**Crystals that contain gallium: formation energy and volume per atom**

The formation energy and volume per atom of 16 crystals that contain gallium were calculated with optB86b-vdW, using VASP, and are given in the table.

| crystal | formation energy (eV/atom) | volume per atom (Å³) |
|---|---|---|
| Sc3Ga3WO12 (R3) | −2.76 | 10.93 |
| Al2GaAg3S6 (P31m) | −0.72 | 18.47 |
| AlGa2Ag3S6 (P31m) | −0.60 | 18.66 |
| Ga2Pt (antifluorite) | −0.55 | 17.68 |
| Ga4TeSeS2 (P3m1) | −0.55 | 24.53 |
| GaInTeSe (P-3m1) | −0.35 | 30.09 |
| Ga6SbAs3P2 (P3m1) | −0.26 | 23.24 |
| Al2Ga2Sb2PN (P2) | −0.17 | 21.49 |
| GaNi4Ge3 (Im-3m) | −0.16 | 12.66 |
| AlGa3Sb4 (P3m1) | −0.12 | 29.41 |
| GaIn2Sb2P (P3m1) | −0.08 | 30.17 |
| GaIn2AsN2 (P3m1) | −0.07 | 18.04 |
| ZnGaCu2 (P4/mmm) | −0.07 | 13.07 |
| AlGa (Cmmm) | 0.06 | 17.62 |
| GaPb (I-4m2) | 0.17 | 25.79 |
| Mn3GaCo3Pb (P4mm) | 0.19 | 13.31 |

Formation energy and volume per atom are not clearly related here. The volume per atom of GaIn2Sb2P, 30.17 Å³, is the largest in the table. That of Sc3Ga3WO12, 10.93 Å³, is the smallest.